# Lattice parameter c and mean nearest-neighbour distance for a set of crystals of space group P6_422 that contain oxygen

Each row holds one of 6 crystals of space group P6_422 that contain oxygen, together with its lattice parameter c and mean nearest-neighbour distance. The values come from PBE calculations run in CP2K.

| crystal | c (Å) | mean nearest-neighbour distance (Å) |
|---|---|---|
| CO2 | 4.6735 | 1.402 |
| SiO2 | 5.5840 | 1.624 |
| GeO2 | 5.9646 | 1.756 |
| TiO2 | 6.3249 | 1.822 |
| SnO2 | 6.6589 | 1.957 |
| HfO2 | 6.7406 | 1.938 |

Sorting by lattice parameter c brings out a trend: the mean nearest-neighbour distance is mostly larger where the lattice parameter c is larger, even if not in every case. Not every pair follows this. HfO2 has a larger lattice parameter c than SnO2, 6.7406 Å against 6.6589 Å, yet its mean nearest-neighbour distance is smaller: 1.938 Å against 1.957 Å. At the top end of the lattice parameter c range stands HfO2 with 6.7406 Å. The bottom end is CO2 with 4.6735 Å.